### Formation energy and density of states near the Fermi level of crystals of space group Cm

Below you'll find 12 crystals of space group Cm with their formation energy and density of states near the Fermi level. These are calculated values. The method was PBE+D3(BJ), run in GPAW.

```
crystal     formation energy (eV/atom)  DOS within 0.2 eV of the Fermi level (states/eV per atom)
NbWI2N2                          -0.10                                                        0.3
Sb4As3I3                         -0.14                                                        0.1
WMoC2O2                          -0.22                                                        0.3
ReMoSe4                          -0.41                                                        0.4
VInSe2S2                         -0.50                                                        0.3
TaBiSe2S2                        -0.53                                                        0.3
ZrMoTe2Se2                       -0.65                                                        0.5
TiPdMoS6                         -0.81                                                        0.2
ZrPdWS6                          -0.88                                                        0.2
NbWS4                            -1.07                                                        0.4
Hf3Te2Se3S                       -1.21                                                        0.2
Y2BBr2N                          -1.50                                                        0.3
```

In this set, the density of states near the Fermi level doesn't follow the formation energy in any clear direction.

Whether every crystal here can be made is a separate question. These calculations do not answer it, and some of the crystals exist only on paper.